Point defects in crystals that contain silicon: substitution energy and density of states near the Fermi level

I ran SG4 calculations in VASP on 6 point defects in crystals that contain silicon to get their substitution energy and density of states near the Fermi level. The table gives the results.

```
crystal	crystal structure	defect	substitution energy (eV)	DOS within 0.4 eV of the Fermi level (states/eV per atom)
FeSi	CsCl type	Ga-doped, cell of 32 atoms	0.764	0.27
Nb3Si	Pm-3n	Hf-doped, cell of 32 atoms	0.358	1.06
WSi2	I4/mmm	Ce-doped, cell of 27 atoms	3.716	0.35
Si7Ge	R-3m	Sb-doped, cell of 32 atoms	0.357	0.45
ZrNi2Si2	I4/mmm	Hf-doped, cell of 25 atoms	0.319	0.60
NiSi	P2_13	C-doped, cell of 32 atoms	3.994	0.34
```

- Crystals with a higher density of states near the Fermi level mostly have a lower substitution energy, though not without exceptions.
- Compare Hf-doped Nb3Si with Sb-doped Si7Ge: the first has the higher density of states near the Fermi level (1.06 states/eV per atom against 0.45 states/eV per atom) and still the higher substitution energy (0.358 eV against 0.357 eV).
- Hf-doped Nb3Si has the highest density of states near the Fermi level in the table, 1.06 states/eV per atom, and Ga-doped FeSi the lowest, 0.27 states/eV per atom.

The defects are neutral, and their energies are for atoms exchanged with the pure elements.